Gap between filled and empty levels, distance to the site's neighbours and maximum atomic spin moment across bromine-doped crystals

For 8 bromine-doped crystals, gap between filled and empty levels, distance to the site's neighbours and maximum atomic spin moment were calculated with r2SCAN, using the unnamed plane-wave code. The results are tabulated below.

```json
[
  {"crystal": "Na4Li2MnCl8", "crystal structure": "I4/mmm", "defect": "Br-doped, cell of 30 atoms", "gap between filled and empty levels (eV)": 3.70, "mean distance to neighbours (Å)": 2.81, "max. spin moment of an atom (μB)": 4.455},
  {"crystal": "Mg4TeS3", "crystal structure": "Pm", "defect": "Br-doped, cell of 32 atoms", "gap between filled and empty levels (eV)": 0.59, "mean distance to neighbours (Å)": 2.78, "max. spin moment of an atom (μB)": 0.065},
  {"crystal": "GeO2", "crystal structure": "P4_12_12", "defect": "Br-doped, cell of 24 atoms", "gap between filled and empty levels (eV)": 1.09, "mean distance to neighbours (Å)": 2.66, "max. spin moment of an atom (μB)": 0.155},
  {"crystal": "TiO2", "crystal structure": "P4_2/mnm", "defect": "Br-doped, cell of 48 atoms", "gap between filled and empty levels (eV)": 0.00, "mean distance to neighbours (Å)": 2.44, "max. spin moment of an atom (μB)": 0.159},
  {"crystal": "AlWO4", "crystal structure": "C2/m", "defect": "Br-doped, cell of 36 atoms", "gap between filled and empty levels (eV)": 0.18, "mean distance to neighbours (Å)": 2.36, "max. spin moment of an atom (μB)": 0.186},
  {"crystal": "CrIn2TeO8", "crystal structure": "Cmmm", "defect": "Br-doped, cell of 24 atoms", "gap between filled and empty levels (eV)": 0.06, "mean distance to neighbours (Å)": 2.32, "max. spin moment of an atom (μB)": 2.304},
  {"crystal": "NiO", "crystal structure": "rock salt", "defect": "Br-doped, cell of 32 atoms", "gap between filled and empty levels (eV)": 0.00, "mean distance to neighbours (Å)": 2.32, "max. spin moment of an atom (μB)": 1.702},
  {"crystal": "Ag3SeNO3", "crystal structure": "R3c", "defect": "Br-doped, cell of 32 atoms", "gap between filled and empty levels (eV)": 0.00, "mean distance to neighbours (Å)": 1.90, "max. spin moment of an atom (μB)": 0.209}
]
```

In most pairs of crystals, the one with the larger distance to the site's neighbours also has the larger gap between filled and empty levels. Compare Br-doped TiO2 and Br-doped CrIn2TeO8: distance to the site's neighbours is 2.44 Å and 2.32 Å, gap between filled and empty levels is 0.00 eV and 0.06 eV. So Br-doped TiO2 has the larger distance to the site's neighbours but the smaller gap between filled and empty levels. Similar distance to the site's neighbours does not mean similar gap between filled and empty levels. Br-doped Na4Li2MnCl8: 2.81 Å, 3.70 eV. Br-doped Mg4TeS3: 2.78 Å, 0.59 eV.